## Minimum direct gaps of crystals that contain selenium

For 11 crystals that contain selenium, we calculate the minimum direct gaps with vdW-DF-cx, running the calculations in SIESTA, and collect the results in the table below. The atomic positions and cell shapes are relaxed beforehand with PBE+D3(BJ). The mean atomic mass does not come from the calculations. It follows directly from the chemical formula.

\begin{tabular}{lrrr}
\hline
crystal & structure & minimum direct gap (eV) & mean atomic mass (u) \\
\hline
TiSn2Se3S3 & P3m1 & 0.35 & 69 \\
WSeS & P-3m1 & 1.75 & 98 \\
WSeS & P3m1 & 1.33 & 98 \\
Al8Te3Se3S2 & P3m1 & 1.25 & 56 \\
Ga2TeSe & P-3m1 & 0.39 & 87 \\
Ga3Se3N & P-62m & 1.55 & 66 \\
WMoSe2S2 & P3m1 & 0.81 & 84 \\
WMo3Te2Se3S3 & Pm & 0.79 & 88 \\
W2Se3S & P3m1 & 1.39 & 106 \\
BiSbTeSe2 & C2/m & 0.28 & 123 \\
WMoSe2S2 & Pm & 1.40 & 84 \\
\hline
\end{tabular}

Knowing the minimum direct gap of a crystal here tells us little about its mean atomic mass. The minimum direct gap ranges from 0.28 eV for BiSbTeSe2 up to 1.75 eV for WSeS (P-3m1).